# Minimum direct gaps of crystals that contain tantalum: calculated values

Please find below the minimum direct gaps of 13 crystals that contain tantalum, which I calculated with MS2 in VASP. The calculations used crystal structures that had previously been relaxed with PBE. The mean atomic mass is simply derived from the formula and is not a calculated result.

```
crystal             minimum direct gap (eV)  mean atomic mass (u)
TaNbSe5 (Pmn2_1)                       0.81                    96
TaNbS5 (Pmn2_1)                        1.14                    62
Ba2ScTaO6 (P4/mmm)                     1.36                    60
Ba2ScTaO6 (Amm2)                       1.91                    60
YTaO4 (P-4m2)                          2.88                    56
YTaO4 (C2/c)                           4.39                    56
TaSbO5 (I4mm)                          2.15                    55
NaTaO3 (Cmcm)                          4.14                    50
TaAlO4 (Pc)                            3.45                    45
Na2TaNbO6 (R3)                         2.88                    42
Li2TaNbO6 (R3)                         3.71                    38
Li2TaNbO6 (R-3)                        3.06                    38
TaNbH2O6 (R3)                          3.09                    37
```

There is a general tendency for the minimum direct gap to be smaller where the mean atomic mass is higher. An exception can be seen in YTaO4 (C2/c), whose mean atomic mass (56 u) is higher than that of Li2TaNbO6 (R-3) (38 u), while its minimum direct gap (4.39 eV) is larger than that of Li2TaNbO6 (R-3) (3.06 eV). A further exception concerns NaTaO3 and TaNbH2O6: NaTaO3 has the higher mean atomic mass of the two (50 u against 37 u), yet its minimum direct gap is larger than that of TaNbH2O6 (4.14 eV against 3.09 eV). At 4.39 eV, the minimum direct gap of YTaO4 (C2/c) is the largest in the table. That of TaNbSe5, at 0.81 eV, is the smallest. YTaO4 (C2/c) and TaSbO5 have nearly the same mean atomic mass (56 u and 55 u) but clearly different values of minimum direct gap (4.39 eV and 2.15 eV).